Crystals of space group C2/m: effective hole mass, effective electron mass and minimum direct gap

Using GPAW with PBE, the effective hole mass, effective electron mass and minimum direct gap were calculated for 10 crystals of space group C2/m. The table below shows what came out. The atomic positions and cell shapes come from an earlier relaxation with PBEsol. The mean atomic mass in the table comes from the formula of each crystal, not from the calculations.

<table>
<tr><th>crystal</th><th>mean atomic mass (u)</th><th>hole mass (mₑ)</th><th>electron mass (mₑ)</th><th>minimum direct gap (eV)</th></tr>
<tr><td>Al2O3</td><td>20.4</td><td>4.132</td><td>0.38</td><td>4.97</td></tr>
<tr><td>Li3AlGa2O6</td><td>23.6</td><td>1.554</td><td>0.46</td><td>4.76</td></tr>
<tr><td>Al4GeO8</td><td>23.7</td><td>4.812</td><td>0.42</td><td>4.02</td></tr>
<tr><td>Lu2AlGaO6</td><td>54.3</td><td>2.190</td><td>0.38</td><td>3.72</td></tr>
<tr><td>MgGeO3</td><td>29.0</td><td>2.885</td><td>0.35</td><td>3.00</td></tr>
<tr><td>Nb2O5</td><td>38.0</td><td>1.980</td><td>0.59</td><td>2.90</td></tr>
<tr><td>Al3Cu2AgO6</td><td>34.3</td><td>1.432</td><td>0.63</td><td>2.21</td></tr>
<tr><td>Pb2OF5</td><td>65.7</td><td>1.372</td><td>0.46</td><td>1.53</td></tr>
<tr><td>Bi3Se4Br</td><td>127.8</td><td>0.890</td><td>0.41</td><td>1.03</td></tr>
<tr><td>YSc2Al3N6</td><td>28.7</td><td>0.296</td><td>0.25</td><td>0.73</td></tr>
</table>

Of all the crystals in the table, Al3Cu2AgO6 has the largest effective electron mass, at 0.63 mₑ, and YSc2Al3N6 has the smallest effective electron mass, at 0.25 mₑ. In this table, the mean atomic mass and the effective electron mass do not seem to be related in any clear way.